## Crystals of space group I4_1/a and their band gap and effective electron mass

We calculated the band gap and effective electron mass of 6 crystals of space group I4_1/a with r2SCAN, using GPAW, and the results are listed below. The geometries come from an earlier relaxation with PBEsol. The mean atomic mass in the table is not a calculated result. It follows directly from the formula.

| crystal | band gap (eV) | mean atomic mass (u) | electron mass (mₑ) |
|---|---|---|---|
| Li4NF | 2.7 | 10.13 | 0.5 |
| LuVO4 | 2.9 | 48.32 | 2.3 |
| LiYF4 | 9.0 | 28.64 | 0.6 |
| SrMoO4 | 4.1 | 41.26 | 2.5 |
| SrWO4 | 4.8 | 55.91 | 3.2 |
| VInO4 | 2.0 | 38.29 | 1.2 |

The largest effective electron mass in the table belongs to SrWO4 (3.2 mₑ). The smallest effective electron mass belongs to Li4NF (0.5 mₑ). If you compare pairs of crystals, the one with the larger effective electron mass mostly also has the higher mean atomic mass. The tendency does not hold for SrMoO4 and LuVO4. The effective electron mass of SrMoO4 is 2.5 mₑ and that of LuVO4 is 2.3 mₑ, but the mean atomic mass of SrMoO4 (41.26 u) is lower than that of LuVO4 (48.32 u).